I calculated the band gaps of 10 crystals of space group R3 that contain oxygen with r2SCAN in Quantum ESPRESSO 7.5 and list the results in the table below. The structures used here had been relaxed beforehand with PBEsol, a different method. The column of mean atomic masses reflects only the composition given by each formula, not the calculations. Some of these crystals exist only on paper, and calculations like mine do not show whether all of them can be made.

| crystal | band gap (eV) | mean atomic mass (u) |
|---|---|---|
| TiFe3O6 | 0.00 | 31.1 |
| Fe3NiO6 | 0.00 | 32.2 |
| TiAl3O6 | 0.00 | 22.5 |
| Ti2CoNiO6 | 0.00 | 30.9 |
| Ti2MnNiO6 | 1.17 | 30.5 |
| BaSrLaRuO6 | 1.35 | 56.1 |
| KLiTa2O6 | 3.02 | 50.4 |
| KLiNb2O6 | 3.20 | 32.8 |
| NaLiTaNbO6 | 3.47 | 40.0 |
| Y2ScAlO6 | 5.26 | 34.6 |

In general, the band gap is larger where the mean atomic mass is higher, although the trend is not strict. An exception is found for BaSrLaRuO6 and Y2ScAlO6: the mean atomic mass of BaSrLaRuO6 is higher (56.1 u against 34.6 u), yet its band gap is smaller (1.35 eV against 5.26 eV).

I find a mean band gap of 0.29 eV for the 4 crystals that contain titanium, and of 2.72 eV for all others. Although the mean atomic mass of Fe3NiO6 (32.2 u) is close to that of KLiNb2O6 (32.8 u), their band gaps differ markedly, at 0.00 eV and 3.20 eV.